# Notes on volume per atom and formation energy of crystals of three elements

This table holds the volume per atom and formation energy of 7 crystals of three elements, calculated with vdW-DF-C09 in SIESTA 5.4.2. Mean atomic mass is taken from the formula and is not an output of the runs.

| crystal | structure | volume per atom (Å³) | mean atomic mass (u) | formation energy (eV/atom) |
|---|---|---|---|---|
| CaPb3Se4 | Pm-3m | 28.29 | 122 | -1.0094 |
| HfW3N4 | Cmmm | 10.46 | 98 | -0.7266 |
| CuSn5O6 | P4mm | 16.54 | 63 | -1.3508 |
| GaBAs2 | R3m | 18.44 | 58 | 0.0235 |
| GeSnO2 | I4mm | 15.94 | 56 | -1.3279 |
| Re3MoO12 | P4/mmm | 13.31 | 53 | -1.9747 |
| NaGaO2 | R-3m | 10.46 | 31 | -2.0367 |

On the whole, the mean atomic mass is higher where the formation energy is higher. One pair that does not fit is GaBAs2 (formation energy 0.0235 eV/atom, mean atomic mass 58 u) and CaPb3Se4 (formation energy -1.0094 eV/atom, mean atomic mass 122 u). The formation energy of GaBAs2 is higher, and still its mean atomic mass is lower. The formation energy ranges from -2.0367 eV/atom for NaGaO2 to 0.0235 eV/atom for GaBAs2. Among the entries, 4 crystals contain oxygen. Their mean formation energy is -1.6725 eV/atom, while the others average -0.5708 eV/atom.